We calculated the maximum gap near the Fermi level, substitution energy and maximum atomic spin moment of 6 gold-doped crystals with PBE in GPAW 26.7.0, and the table summarizes the results.

| crystal | crystal structure | defect | max. gap near the Fermi level (eV) | substitution energy (eV) | max. spin moment of an atom (μB) |
|---|---|---|---|---|---|
| CaCdF4 | R-3m | Au-doped, cell of 24 atoms | 1.35 | 10.0 | 0.6 |
| MgF2 | rutile | Au-doped, +1.5% biaxial strain in the (001) plane, cell of 24 atoms | 2.38 | 9.1 | 0.7 |
| MgZn2O3 | P3m1 | Au-doped, +0.75% biaxial strain in the (0001) plane, cell of 24 atoms | 0.43 | 7.0 | 0.4 |
| MgZnO2 | P-4m2 | Au-doped, +2% biaxial strain in the (001) plane, cell of 32 atoms | 0.93 | 6.9 | 0.3 |
| PbF2 | Pnma | Au-doped, cell of 24 atoms | 2.32 | 5.1 | 0.6 |
| Mg2SnS4 | Pnma | Au-doped, cell of 28 atoms | 0.47 | 3.9 | 0.3 |

The maximum gap near the Fermi level is largest for Au-doped MgF2 (2.38 eV) and smallest for Au-doped MgZn2O3 (0.43 eV). The maximum gap near the Fermi level and the maximum atomic spin moment tend to go together in this table: a larger maximum gap near the Fermi level usually comes with a larger maximum atomic spin moment.

Au-doped MgZnO2 and Au-doped MgZn2O3 go against this trend. Au-doped MgZnO2 has the larger maximum gap near the Fermi level of the two (0.93 eV against 0.43 eV), yet its maximum atomic spin moment (0.3 μB) is smaller than that of Au-doped MgZn2O3 (0.4 μB). If we separate out the 3 crystals that contain fluorine, their mean maximum gap near the Fermi level comes to 2.02 eV, against 0.61 eV for the rest. We treat only neutral defects, and the defect energies assume that atoms are exchanged with the pure elements.